**Band gap and electron affinity of films that contain germanium**

Each row is one of 12 films that contain germanium, with its calculated band gap and electron affinity. The method was PBE0@PBE, and the program was GPAW 26.7.0. Before these calculations, each structure was relaxed with PBEsol.

| crystal | crystal structure | film | band gap (eV) | electron affinity (eV) |
|---|---|---|---|---|
| Mg2ZnGeO4(110) | – | 8 Å, Ge at the surface | 3.678 | 1.78 |
| In2Ge2O7(110) | C2/m | 15.7 Å | 4.118 | 5.05 |
| Si3Ge(001) | P2/m | 6.7 Å, H-capped | 2.395 | 2.94 |
| SiGe(010) | Ama2 | 16.6 Å, H-capped | 2.048 | 3.23 |
| MgGeN2(11-20) | P3m1 | 12.8 Å | 2.632 | 3.34 |
| ZnGeP2(110) | I-42d | 5.8 Å | 1.418 | 4.78 |
| Si2Ge3Sn(100) | I-4m2 | 4.1 Å, H-capped | 2.854 | 2.57 |
| GeTe(11-20) | R3m | 8.3 Å | 1.475 | 3.63 |
| Al4GeO8(001) | C2/m | 22.7 Å | 4.680 | 3.68 |
| Si2Ge(010) | C2/m | 7.8 Å, H-capped | 2.536 | 2.85 |
| GeO2(100) | P4_12_12 | 5.0 Å | 6.234 | 3.95 |
| Si3Ge2(110) | C2/m | 7.7 Å, H-capped | 2.804 | 2.75 |

Across these rows, band gap and electron affinity vary without a clear pattern. Of the crystals, 4 contain oxygen. Their mean band gap is 4.678 eV, against 2.270 eV for the others.